We calculate the substitution energy and distance to the site's neighbours of 6 vanadium-doped crystals with MACE-MPA-0+D3(BJ), using MACE, and collect the values in the table below.

<table>
<tr><th>crystal</th><th>crystal structure</th><th>defect</th><th>substitution energy (eV)</th><th>mean distance to neighbours (Å)</th></tr>
<tr><td>SiC</td><td>P6_3mc</td><td>V-doped, cell of 48 atoms</td><td>2.2</td><td>1.9263</td></tr>
<tr><td>ZnS</td><td>wurtzite</td><td>V-doped, cell of 48 atoms</td><td>1.0</td><td>2.3145</td></tr>
<tr><td>W2SeS3</td><td>P3m1</td><td>V-doped, +1% biaxial strain in the (0001) plane, cell of 24 atoms</td><td>0.1</td><td>2.3761</td></tr>
<tr><td>Mo4Te3S5</td><td>P3m1</td><td>V-doped, cell of 48 atoms</td><td>−0.1</td><td>2.6514</td></tr>
<tr><td>SnS2</td><td>CdI2 type</td><td>V-doped, cell of 27 atoms</td><td>−0.6</td><td>2.4208</td></tr>
<tr><td>WMoSeS3</td><td>P3m1</td><td>V-doped, cell of 24 atoms</td><td>0.1</td><td>2.3652</td></tr>
</table>

In most cases, a crystal with a larger distance to the site's neighbours has a lower substitution energy. Compared with V-doped SnS2, V-doped Mo4Te3S5 has a larger distance to the site's neighbours, 2.6514 Å against 2.4208 Å, but a substitution energy that is higher, −0.1 eV against −0.6 eV. The substitution energy is highest for V-doped SiC, at 2.2 eV, and lowest for V-doped SnS2, at −0.6 eV. The defects are neutral, and their energies refer to atoms exchanged with the pure elements.